Below you find the formation energy and minimum direct gap of 18 crystals that contain carbon. None of these values were measured. They were calculated with rVV10 in the unnamed plane-wave code.

| crystal | formation energy (eV/atom) | minimum direct gap (eV) |
|---|---|---|
| TeH2C6S2I2 (P-1) | 0.19 | 0.484 |
| TeH5C9ClO (P-1) | -0.13 | 0.829 |
| H2C7S6 (P-1) | 0.20 | 0.980 |
| GeSnC2 (P-6m2) | 1.15 | 1.043 |
| ZnH10C10I4N2 (P2_1/c) | -0.26 | 1.095 |
| H6Se4C13 (P-1) | 0.17 | 1.556 |
| TeH3C4 (P2_1/c) | 0.15 | 1.755 |
| Se2C (Pbcn) | 0.67 | 1.829 |
| TeH8C13 (P2/c) | 0.00 | 2.129 |
| H2C8SNF3 (P-1) | -0.39 | 2.215 |
| H3SeC4 (P2_1/c) | 0.08 | 2.323 |
| CS2 (Pbcn) | 0.13 | 2.639 |
| CS2 (rutile) | 0.14 | 2.659 |
| H3C4O (P2_1/c) | -0.20 | 2.676 |
| CaH6C2 (P2_1/c) | -0.25 | 3.135 |
| SiC (zinc blende) | -0.27 | 4.691 |
| CO2 (Pnma) | -1.44 | 6.355 |
| CO2 (Cmce) | -1.44 | 6.767 |

A pattern appears when we sort by minimum direct gap. As the minimum direct gap becomes larger, the formation energy mostly becomes lower. Some crystals may break the pattern. Be careful with this trend. For CS2 (rutile), the minimum direct gap is 2.659 eV and the formation energy is 0.14 eV/atom. For ZnH10C10I4N2, the minimum direct gap is 1.095 eV and the formation energy is -0.26 eV/atom. Here the larger minimum direct gap comes with a formation energy that is higher.